Films with (110) faces that contain nitrogen, with computed ionisation energy, mean nearest-neighbour distance and band gap

Calculations with r2SCAN in VASP were carried out for 11 films with (110) faces that contain nitrogen, and the resulting ionisation energy, mean nearest-neighbour distance and band gap are tabulated below.

```
crystal        crystal structure                    film  ionisation energy (eV)  mean nearest-neighbour distance (Å)  band gap (eV)
Sc2Ga3N5(110)                  –  8 Å, Sc at the surface                    3.02                                 2.07           0.86
Sc4InN5(110)              I4/mmm                   6.8 Å                    3.93                                 2.21           1.37
CuSi2N3(110)              Cmc2_1                  14.2 Å                    4.57                                 1.74           2.34
ScN(110)             zinc blende                   5.1 Å                    3.57                                 2.04           1.45
NaNO2(110)                  Imm2                  11.9 Å                    6.02                                 1.55           2.79
InN(110)             zinc blende                  10.6 Å                    5.33                                 2.13           0.56
YScInN3(110)                I4mm                   4.7 Å                    3.65                                 2.23           0.93
Al2InN3(110)              Cmc2_1                   4.9 Å                    5.11                                 1.87           1.32
BN(110)              zinc blende                   5.1 Å                    6.71                                 1.48           3.17
ScAlN2(110)               P4/mmm                  10.7 Å                    3.74                                 2.08           1.75
AlN(110)             zinc blende                   7.7 Å                    5.64                                 1.84           2.84
```

If the crystals are compared pairwise, the one with the larger band gap mostly has the smaller mean nearest-neighbour distance. An exception to this is found in Sc4InN5(110) and Sc2Ga3N5(110). The band gap of Sc4InN5(110) is larger (1.37 eV against 0.86 eV), yet its mean nearest-neighbour distance is larger, at 2.21 Å compared with 2.07 Å. A second departure from the trend is seen for ScAlN2(110) and Al2InN3(110). Here the larger band gap is held by ScAlN2(110), at 1.75 eV as opposed to 1.32 eV, whereas its mean nearest-neighbour distance of 2.08 Å is larger than the value of 1.87 Å calculated for Al2InN3(110). At one end of the range lies BN(110), whose band gap of 3.17 eV is the largest in the table. At the other end lies InN(110), with 0.56 eV.